Minimum direct gap, lattice parameter c and volume per atom in a set of crystals of space group R3c that contain oxygen

This table gives calculated values of the minimum direct gap, lattice parameter c and volume per atom for 13 crystals of space group R3c that contain oxygen, with every calculation done in Quantum ESPRESSO 7.5 at the PBE level.

\begin{tabular}{lrrr}
\hline
crystal & minimum direct gap (eV) & c (Å) & volume per atom (Å³) \\
\hline
LaBiO3 & 3.3 & 15.37 & 17.7 \\
ScBiO3 & 3.2 & 14.61 & 14.1 \\
YScO3 & 4.6 & 14.52 & 13.1 \\
AlBiO3 & 3.1 & 13.48 & 11.5 \\
ScGaO3 & 3.7 & 13.94 & 11.0 \\
VIrO3 & 0.4 & 13.90 & 10.7 \\
TiRuO3 & 0.4 & 15.16 & 10.4 \\
TiVO3 & 0.6 & 14.19 & 10.3 \\
LuAlO3 & 5.2 & 13.02 & 10.2 \\
ScAlO3 & 4.8 & 13.35 & 10.1 \\
ZnGeO3 & 1.4 & 13.26 & 9.9 \\
AlGaO3 & 3.7 & 13.35 & 9.4 \\
MgSiO3 & 5.2 & 12.57 & 8.6 \\
\hline
\end{tabular}

The volume per atom and the lattice parameter c appear to be linked, since a larger volume per atom generally comes with a larger lattice parameter c in this set. When AlBiO3 and TiRuO3 are compared, the tendency is reversed: AlBiO3 has the larger volume per atom, 11.5 Å³ against 10.4 Å³, yet its lattice parameter c is smaller, 13.48 Å against 15.16 Å. The 4 crystals that contain aluminium have a mean lattice parameter c of 13.30 Å, compared with 14.17 Å for the rest.